Calculations with vdW-DF-cx in SIESTA gave the Fermi velocities of the 14 crystals of space group R-3m in this table. All crystal structures had first been relaxed with PBEsol. The mean atomic mass needs no calculation of the crystal. The formula gives it.

| crystal | mean atomic mass (u) | mean Fermi velocity (×10⁵ m/s) |
|---|---|---|
| Al3Ni | 35 | 6.88 |
| VMoC2 | 43 | 5.27 |
| PdGeO2 | 53 | 2.47 |
| Fe2CoNi | 57 | 2.28 |
| Fe2NiCu | 58 | 3.31 |
| CoCu | 61 | 3.26 |
| Fe2NiRu | 68 | 2.89 |
| Co3Rh | 70 | 2.76 |
| CoRu | 80 | 4.06 |
| CoRh | 81 | 3.51 |
| Fe2NiPt | 91 | 3.53 |
| Co3Ir | 92 | 2.82 |
| HfTaC2 | 96 | 7.50 |
| TlAgSe2 | 118 | 5.46 |

- HfTaC2 has the highest Fermi velocity in the table, 7.50 ×10⁵ m/s. Fe2CoNi has the lowest Fermi velocity, 2.28 ×10⁵ m/s.
- No clear link between Fermi velocity and mean atomic mass appears in these data.
- Averaged over the 6 crystals that contain cobalt, the Fermi velocity is 3.11 ×10⁵ m/s, against 4.66 ×10⁵ m/s for the others.